## Mean nearest-neighbour distance and elastic constant C13 across crystals of space group R3

Ran 12 crystals of space group R3 in the unnamed code with PBE. The table lists the resulting mean nearest-neighbour distance and elastic constant C13.

```
crystal        mean nearest-neighbour distance (Å)  C13 (GPa)
Hf3Ge3N8                                     1.911      123.9
Zn4SiGeSn2O12                                1.924      113.2
ScGa3O6                                      1.964      110.6
Al3GaO6                                      1.887      109.1
Ti2AlCuO6                                    1.909      105.2
Y2ScAlO6                                     2.039      101.3
Ge3Sn3N8                                     1.911       65.8
NaLiTaNbO6                                   1.980       58.6
Mg2ZrTiS6                                    2.477       46.8
AlGaIn2Se6                                   2.611       36.5
Ge3Sn3P8                                     2.421       22.8
Ge3Sn3As8                                    2.546       21.0
```

Crystals with a higher elastic constant C13 mostly have a smaller mean nearest-neighbour distance. Not without exceptions. Zn4SiGeSn2O12 and Ti2AlCuO6 go against this. Elastic constant C13: 113.2 GPa for Zn4SiGeSn2O12, 105.2 GPa for Ti2AlCuO6. Mean nearest-neighbour distance: 1.924 Å for Zn4SiGeSn2O12, 1.909 Å for Ti2AlCuO6. So Zn4SiGeSn2O12 has the higher elastic constant C13 but the larger mean nearest-neighbour distance. Ge3Sn3N8 65.8 GPa, Ge3Sn3P8 22.8 GPa, Ge3Sn3As8 21.0 GPa. Going down the group, elastic constant C13 decreases each time.